Overview of distance to the site's neighbours and change in volume per atom in point defects in crystals that contain oxygen

This table collects calculated distance to the site's neighbours and change in volume per atom for 9 point defects in crystals that contain oxygen, obtained with PBEsol in VASP.

```
crystal	crystal structure	defect	mean distance to neighbours (Å)	change in volume (%)
MgZn3O4	Pmc2_1	12.5% N	1.984	0.673
YAlO3	Imma	Cd-doped, cell of 40 atoms	2.337	0.113
LaYO3	P-3m1	5.56% N	2.277	0.574
Sc2SO2	P6_3/mmc	8.33% Ti	2.046	-0.847
HfSi3O8	C2	F-doped, cell of 24 atoms	1.653	1.435
HfTi3O8	Cm	16.7% Nb	1.807	1.768
SiGe2SnO8	Imm2	25% B	1.918	0.280
WO2	rutile	25% N	1.975	0.978
SnO2	rutile	25% Au	2.070	0.705
```

The change in volume per atom ranges from -0.847 % for Sc2SO2 with 8.33% Ti to 1.768 % for HfTi3O8 with 16.7% Nb. In this table, the distance to the site's neighbours tends to fall as the change in volume per atom rises.

Compare SnO2 with 25% Au and SiGe2SnO8 with 25% B: the change in volume per atom is 0.705 % for SnO2 with 25% Au and 0.280 % for SiGe2SnO8 with 25% B, yet the distance to the site's neighbours of SnO2 with 25% Au, 2.070 Å, is larger than that of SiGe2SnO8 with 25% B, 1.918 Å. Another counterexample is found in LaYO3 with 5.56% N and Sc2SO2 with 8.33% Ti. With 0.574 %, LaYO3 with 5.56% N has a larger change in volume per atom than Sc2SO2 with 8.33% Ti with -0.847 %, while its distance to the site's neighbours (2.277 Å) is larger than that of Sc2SO2 with 8.33% Ti (2.046 Å).